Computed surface energy, work function and mean nearest-neighbour distance of films with (001) faces

Listed are 10 films with (001) faces with their surface energy, work function and mean nearest-neighbour distance, all calculated with PBE as implemented in VASP.

| crystal | crystal structure | film | surface energy (J/m²) | work function (eV) | mean nearest-neighbour distance (Å) |
|---|---|---|---|---|---|
| Sr(001) | fcc | 15.0 Å | 0.338 | 2.5 | 4.2278 |
| LaSb(001) | rock salt | 9.8 Å | 0.488 | 3.7 | 3.2252 |
| Mg2Zn(001) | C2/c | 12.4 Å | 0.580 | 3.8 | 2.9272 |
| ZrAs2(001) | Pnma | 13.7 Å | 1.200 | 4.2 | 2.6798 |
| Ir(001) | fcc | 9.7 Å | 2.797 | 5.6 | 2.6770 |
| IrRu(001) | Pmmn | 19.0 Å | 3.499 | 4.8 | 2.6595 |
| CoNiAs2(001) | Pnnm | 3.6 Å | 0.566 | 4.8 | 2.3320 |
| WO2(001) | P4_2/mnm | 6.8 Å | 1.541 | 4.0 | 1.9425 |
| RhO2(001) | rutile | 7.8 Å | 1.960 | 5.5 | 1.9160 |
| VO2(001) | rutile | 7.1 Å | 1.228 | 4.9 | 1.8363 |

Crystals with a larger mean nearest-neighbour distance mostly have a smaller work function, though not without exception. The tendency does not hold for Ir(001) and WO2(001). With a larger mean nearest-neighbour distance (2.6770 Å against 1.9425 Å), Ir(001) still has a larger work function (5.6 eV against 4.0 eV).